**Table of oxygen interstitials in crystals that contain tellurium with gap between filled and empty levels and maximum shift of a host atom**

The table lists gap between filled and empty levels and maximum shift of a host atom for 8 oxygen interstitials in crystals that contain tellurium. I calculated all values with PBEsol in the unnamed code.

| crystal | crystal structure | defect | gap between filled and empty levels (eV) | max. shift of a host atom (Å) |
|---|---|---|---|---|
| Fe2TeSO8F2 | C2 | O interstitial, cell of 29 atoms | 0.6 | 1.11 |
| MgTe | NiAs type | O interstitial, cell of 49 atoms | 1.1 | 0.86 |
| Cd2TeSe | Cm | O interstitial, cell of 25 atoms | 0.4 | 0.84 |
| Zn3Te2Se | P3m1 | O interstitial, cell of 37 atoms | 0.7 | 0.56 |
| Pb3Te2S | I4/mmm | O interstitial, cell of 31 atoms | 0.0 | 0.54 |
| Al2TeC | R3m | O interstitial, cell of 65 atoms | 0.1 | 0.54 |
| GeSn4Te5 | R-3m | O interstitial, cell of 31 atoms | 0.0 | 0.53 |
| Te11Se | C2 | O interstitial, cell of 37 atoms | 0.3 | 0.43 |

Where the maximum shift of a host atom is larger, the gap between filled and empty levels is mostly larger as well. Compare the O interstitial in Pb3Te2S and the O interstitial in Te11Se. The maximum shift of a host atom of the O interstitial in Pb3Te2S is larger (0.54 Å against 0.43 Å), but its gap between filled and empty levels, 0.0 eV, is smaller than that of the O interstitial in Te11Se, 0.3 eV.